### Distance to the site's neighbours and change in volume per atom of point defects in crystals that contain gallium

We use the chgnet package with CHGNet 0.3.0+D3(BJ) to calculate the distance to the site's neighbours and change in volume per atom of 13 point defects in crystals that contain gallium. The table shows the results.

\begin{tabular}{lrrrr}
\hline
crystal & crystal structure & defect & mean distance to neighbours (Å) & change in volume (\%) \\
\hline
ScAl2GaN4 & Pm & Si-doped, cell of 32 atoms & 1.78 & -0.482 \\
GaBPN & P-6m2 & C-doped, cell of 36 atoms & 1.89 & -1.332 \\
AlGaB4N6 & Pm & Zn-doped, cell of 24 atoms & 1.89 & 6.089 \\
Ga3InO6 & Cm & 16.7\% Pb & 2.16 & 6.130 \\
GaN & wurtzite & 25\% Au & 2.18 & 6.592 \\
GaS & P6\_3/mmc & As-doped, cell of 32 atoms & 2.38 & 2.030 \\
Ga4SeS3 & P3m1 & Ge-doped, cell of 32 atoms & 2.45 & 0.586 \\
Ga2SbAs & P-4m2 & Ge-doped, cell of 32 atoms & 2.46 & 0.051 \\
Ga8As7P & Pm & 12.5\% Ge & 2.47 & 0.644 \\
GaIn2P3 & Imm2 & Sn-doped, cell of 30 atoms & 2.56 & 0.218 \\
Ga2TeS & P-6m2 & 25\% Zn, +1.5\% biaxial strain in the (0001) plane & 2.57 & -0.082 \\
ZnGa2S4 & I-4 & Pb-doped, cell of 35 atoms & 2.68 & 2.083 \\
Ga2In2Se3S & P3m1 & 12.5\% Pb & 2.72 & 1.101 \\
\hline
\end{tabular}

The largest change in volume per atom we find is that of GaN with 25% Au, 6.592 %, and the smallest change in volume per atom is that of C-doped GaBPN, −1.332 %. For this set of crystals, knowing the distance to the site's neighbours tells us little about the change in volume per atom. For the change in volume per atom, we find a mean of −0.157 % among the 3 crystals that contain phosphorus and a mean of 2.410 % among the others.